The table lists 13 crystals of four elements. For each, it gives the density of states near the Fermi level, density and volume per atom. All values were calculated with PBEsol in VASP 6.6.1.

\begin{tabular}{lrrr}
\hline
crystal & DOS within 0.2 eV of the Fermi level (states/eV per atom) & density (g/cm³) & volume per atom (Å³) \\
\hline
CrMo3CN3 (Pm) & 0.53 & 8.614 & 9.491 \\
AlWCN (P3m1) & 0.24 & 8.367 & 11.751 \\
Al3CoNiCu (P4mm) & 0.33 & 6.068 & 11.955 \\
Al2NiCu4Ag (R3m) & 0.31 & 7.862 & 12.534 \\
BaNb2PbO6 (P4mm) & 0.29 & 7.751 & 13.418 \\
Nb3Co3SiGe2 (P-6) & 0.88 & 8.551 & 13.569 \\
TiNbAl2Cu4 (Pmm2) & 0.74 & 6.788 & 13.728 \\
Ti2NbAs2C (P3m1) & 0.65 & 6.639 & 14.611 \\
InPd6BBi (P-6) & 0.33 & 11.627 & 15.443 \\
ZrTiSi2Ge2 (C2) & 0.35 & 5.941 & 15.864 \\
CdHg2TeSe2 (Imm2) & 0.48 & 9.100 & 24.305 \\
KGaTeO (Pmm2) & 0.19 & 4.144 & 25.286 \\
MgHg3Te3Se (P4/mmm) & 0.45 & 8.710 & 25.924 \\
\hline
\end{tabular}

- The top value of the density belongs to InPd6BBi: 11.627 g/cm³. The bottom value belongs to KGaTeO: 4.144 g/cm³.
- Compare the density with the density of states near the Fermi level. No clear pattern appears.
- Consider the crystals that contain titanium. There are 3 of them. On average their density is 6.456 g/cm³, against 8.079 g/cm³ for the others.